# The Young's modulus, mean nearest-neighbour distance and bulk modulus of crystals of space group Pm-3m

Here we collect 10 crystals of space group Pm-3m and list their Young's modulus, mean nearest-neighbour distance and bulk modulus. All values were calculated with PBEsol, using Quantum ESPRESSO 7.5.

<table>
<tr><th>crystal</th><th>Young's modulus (GPa)</th><th>mean nearest-neighbour distance (Å)</th><th>bulk modulus (GPa)</th></tr>
<tr><td>Mg3PbSe4</td><td>90.74</td><td>2.84</td><td>60.00</td></tr>
<tr><td>K4Cl3F</td><td>28.30</td><td>3.04</td><td>20.61</td></tr>
<tr><td>Ba3CdO4</td><td>97.37</td><td>2.68</td><td>82.41</td></tr>
<tr><td>RbAg3Cl4</td><td>28.64</td><td>2.86</td><td>38.97</td></tr>
<tr><td>Na4BrCl3</td><td>35.71</td><td>2.85</td><td>24.41</td></tr>
<tr><td>Cs3KCl4</td><td>18.47</td><td>3.39</td><td>15.46</td></tr>
<tr><td>K3TeF</td><td>37.27</td><td>2.82</td><td>22.61</td></tr>
<tr><td>Ti3PbB</td><td>206.50</td><td>2.33</td><td>133.36</td></tr>
<tr><td>K3LiF4</td><td>51.90</td><td>2.56</td><td>37.66</td></tr>
<tr><td>Sc4SeN3</td><td>285.13</td><td>2.37</td><td>161.84</td></tr>
</table>

The mean nearest-neighbour distance runs from 2.33 Å for Ti3PbB up to 3.39 Å for Cs3KCl4. Compare Young's modulus and mean nearest-neighbour distance and you find that the higher the Young's modulus, the smaller the mean nearest-neighbour distance, in most but not all cases. The tendency does not hold everywhere. Take Mg3PbSe4 and K3TeF: Mg3PbSe4 has the higher Young's modulus, 90.74 GPa against 37.27 GPa, but its mean nearest-neighbour distance of 2.84 Å is larger than the 2.82 Å of K3TeF.